Results for crystals that contain tellurium: volume per atom, minimum optical phonon frequency and maximum zone-centre phonon frequency without LO shift

This table holds calculated volume per atom, minimum optical phonon frequency and maximum zone-centre phonon frequency without LO shift for 9 crystals that contain tellurium. The method was SevenNet-0+D3(BJ), run in SevenNet.

| crystal | structure | volume per atom (Å³) | min. optical phonon at Γ (cm⁻¹) | max. phonon at Γ, no LO shift (cm⁻¹) |
|---|---|---|---|---|
| InSb3Te4Se2 | R3m | 29.228 | 15.7 | 173.9 |
| MoTeSe | R3m | 22.383 | 95.6 | 283.8 |
| Bi2Te2Se | R-3m | 31.659 | 33.0 | 145.8 |
| WTeSe | P-3m1 | 22.445 | 16.8 | 239.7 |
| Bi2Sb2Te5Se | C2/m | 31.657 | 30.4 | 161.8 |
| ZnTe | P6_422 | 25.336 | 32.2 | 178.5 |
| CdHg2Te3 | P3m1 | 35.091 | 16.5 | 147.0 |
| CdCu2SiTe4 | I-42m | 27.170 | 28.5 | 321.8 |
| Sb4TeSe4O | Cm | 26.739 | -38.8 | 345.1 |

Crystals with a larger volume per atom mostly have a lower maximum zone-centre phonon frequency without LO shift. Check CdCu2SiTe4 and WTeSe for yourself. CdCu2SiTe4 has the larger volume per atom (27.170 Å³, against 22.445 Å³ for WTeSe), yet its maximum zone-centre phonon frequency without LO shift (321.8 cm⁻¹) is higher than that of WTeSe (239.7 cm⁻¹). For CdHg2Te3, the volume per atom is 35.091 Å³. No other crystal here reaches that. At the other end stands MoTeSe, with 22.383 Å³. The phonon table lists imaginary frequencies as negative numbers. Any such value means the structure is not stable in this arrangement.